## Comparing crystals of the CsCl type by volume per atom and Drude plasma energy

None of the numbers below were measured. The volume per atom and Drude plasma energy of these 8 crystals of the CsCl type were calculated with PBE+rVV10L in VASP.

```
crystal  volume per atom (Å³)  Drude plasma energy (eV)
ScCd                     21.9                      4.12
TiRu                     14.5                      4.77
ScAg                     20.0                      4.88
AlNi                     12.0                      7.13
ScPt                     17.8                      7.16
ScRu                     16.4                      7.37
AlPt                     14.6                      7.98
NbMo                     16.7                      8.28
```

There is no clear trend linking volume per atom and Drude plasma energy among these crystals.